Results for crystals that contain selenium: elastic constant C11, density, volume per atom and formation energy

Calculations with r2SCAN+D3(BJ) in GPAW have given us the elastic constant C11, density, volume per atom and formation energy of 6 crystals that contain selenium, which are set out in the table below.

| crystal | C11 (GPa) | density (g/cm³) | volume per atom (Å³) | formation energy (eV/atom) |
|---|---|---|---|---|
| TaPtSe4 (P-3m1) | 142.7 | 8.65 | 22.1 | -0.6553 |
| HgSe (zinc blende) | 60.4 | 7.91 | 29.3 | -0.2673 |
| HfSe2 (CdI2 type) | 126.8 | 7.44 | 25.0 | -1.5633 |
| CdSe (P6_3/mmc) | 85.6 | 5.90 | 26.9 | -0.6377 |
| In2TeSe (P3m1) | 63.4 | 5.60 | 32.4 | -0.5416 |
| Ga2TeSe (P6_3mc) | 89.7 | 5.25 | 27.4 | -0.5276 |

- In most cases, the crystals whose volume per atom is larger are those whose elastic constant C11 is lower.
- Against this trend, In2TeSe combines a larger volume per atom than HgSe (32.4 Å³ versus 29.3 Å³) with an elastic constant C11 that is higher (63.4 GPa versus 60.4 GPa).
- Of all the entries, TaPtSe4 shows the highest elastic constant C11, namely 142.7 GPa, and HgSe the lowest, namely 60.4 GPa.